# Calculated distance to the site's neighbours and substitution energy for chlorine-doped crystals that contain sulfur

This table lists the distance to the site's neighbours and substitution energy of 19 chlorine-doped crystals that contain sulfur, as calculated with PET-OMat-S in UPET 0.3.1.

```
crystal     crystal structure                                                                defect  mean distance to neighbours (Å)  substitution energy (eV)
PtS                  P4_2/mmc                                            Cl-doped, cell of 32 atoms                           2.4109                      1.18
RuS2                     Pa-3                                            Cl-doped, cell of 24 atoms                           2.4632                      1.00
MoS2                        –                                     Cl-doped, sheet, cell of 36 atoms                           2.4889                      0.32
WS2                         –                                     Cl-doped, sheet, cell of 36 atoms                           2.5061                      0.63
Pt3Se4S2                    –                                     Cl-doped, sheet, cell of 27 atoms                           2.6184                      0.12
Zn3SeS2                  P3m1                                            Cl-doped, cell of 24 atoms                           2.6257                      0.51
Sc2Ge2S5                    –                                     Cl-doped, sheet, cell of 36 atoms                           2.6441                     -0.74
Mg2ZnCdS4                 R3m                                            Cl-doped, cell of 32 atoms                           2.6478                      0.18
Mg2Zn2SeS3               P3m1  Cl-doped, +1.6% biaxial strain in the (0001) plane, cell of 32 atoms                           2.6666                      0.44
Hf2S                 P6_3/mmc                                            Cl-doped, cell of 24 atoms                           2.6882                      1.50
HfS2                        –                                     Cl-doped, sheet, cell of 36 atoms                           2.7137                     -0.56
GeSeS                       –                                     Cl-doped, sheet, cell of 36 atoms                           2.7346                     -1.17
MgCdS2                    R3m                                            Cl-doped, cell of 28 atoms                           2.7502                      0.16
Sn3Se2S4                    –                                     Cl-doped, sheet, cell of 27 atoms                           2.8090                     -0.88
Sn2SeS3                  Imm2                                            Cl-doped, cell of 24 atoms                           2.8190                     -0.77
Cd4TeS3                  P3m1                                            Cl-doped, cell of 32 atoms                           2.8868                     -0.12
Cd4Se3S                 P-43m                                            Cl-doped, cell of 32 atoms                           2.8871                     -0.36
CdHg2Se2S              Cmc2_1                                            Cl-doped, cell of 36 atoms                           2.9404                     -0.86
K2S              antifluorite                                            Cl-doped, cell of 24 atoms                           3.4110                     -0.25
```

Distance to the site's neighbours and substitution energy tend to move in opposite directions here: a higher substitution energy mostly comes with a smaller distance to the site's neighbours. One exception is Cl-doped K2S: its substitution energy is higher than that of Cl-doped GeSeS (-0.25 eV against -1.17 eV), yet its distance to the site's neighbours is larger (3.4110 Å against 2.7346 Å). Substitution energy averages -0.37 eV among the 8 crystals that contain selenium and 0.30 eV among the others. With 1.50 eV, Cl-doped Hf2S has the highest substitution energy listed, while Cl-doped GeSeS has the lowest at -1.17 eV. Here the defects carry no charge, and atoms are exchanged with the pure elements in computing their energies.